For 12 crystals of the CsCl type, the table gives the maximum zone-centre phonon frequency without LO shift and lattice parameter a as calculated with SCAN in VASP.

| crystal | max. phonon at Γ, no LO shift (cm⁻¹) | a (Å) |
|---|---|---|
| AlRu | 338 | 2.9637 |
| CoSi | 262 | 2.7523 |
| NbV | 255 | 3.1417 |
| IrSi | 218 | 2.9498 |
| TaNb | 188 | 3.2818 |
| NiSi | 174 | 2.7888 |
| HfRu | 165 | 3.2032 |
| NbRu | 134 | 3.1558 |
| BaCd | 99 | 4.2091 |
| SrHg | 95 | 3.9348 |
| SrTl | 83 | 4.0306 |
| SrCd | 76 | 4.0118 |

The lattice parameter a tends to fall as the maximum zone-centre phonon frequency without LO shift rises. An exception: NbV, with a higher maximum zone-centre phonon frequency without LO shift than NiSi (255 cm⁻¹ against 174 cm⁻¹), has a lattice parameter a of 3.1417 Å, which is larger than the 2.7888 Å of NiSi. In the table, BaCd has the largest lattice parameter a, at 4.2091 Å, and CoSi has the smallest lattice parameter a, at 2.7523 Å.